### Effective electron mass and band gap for crystals that contain zinc

Each row holds one of 11 crystals that contain zinc. The columns give the effective electron mass and band gap, calculated with WC in SIESTA 5.4.2.

| crystal | electron mass (mₑ) | band gap (eV) |
|---|---|---|
| Mg2ZnCdSeS3 (Cm) | 0.2 | 2.1 |
| ZnPtF6 (R-3) | 3.4 | 2.1 |
| Mg2ZnCdO4 (R3m) | 0.2 | 1.5 |
| Zn3CdHgS5 (R3m) | 0.1 | 0.8 |
| ZnGeN2 (Pna2_1) | 0.2 | 1.9 |
| MgZn2CdTe3Se (Pm) | 0.1 | 1.0 |
| ZnWO4 (P2/c) | 1.4 | 2.8 |
| ZnCd4Te4Se (R3m) | 0.1 | 0.5 |
| ZnCd2HgS4 (Cm) | 0.1 | 1.0 |
| Zn4Si2GeSnN8 (P1) | 0.2 | 1.9 |
| Mg3ZnSeS3 (Pmm2) | 0.2 | 2.6 |

A larger effective electron mass tends to go with a larger band gap. The rule does not hold for every pair. ZnPtF6 and Mg3ZnSeS3 form an exception. The effective electron mass of ZnPtF6 is 3.4 mₑ, against 0.2 mₑ for Mg3ZnSeS3. The band gap of ZnPtF6 is 2.1 eV, which is smaller than the 2.6 eV of Mg3ZnSeS3. Among these crystals, the band gap is largest for ZnWO4 (2.8 eV). It is smallest for ZnCd4Te4Se (0.5 eV).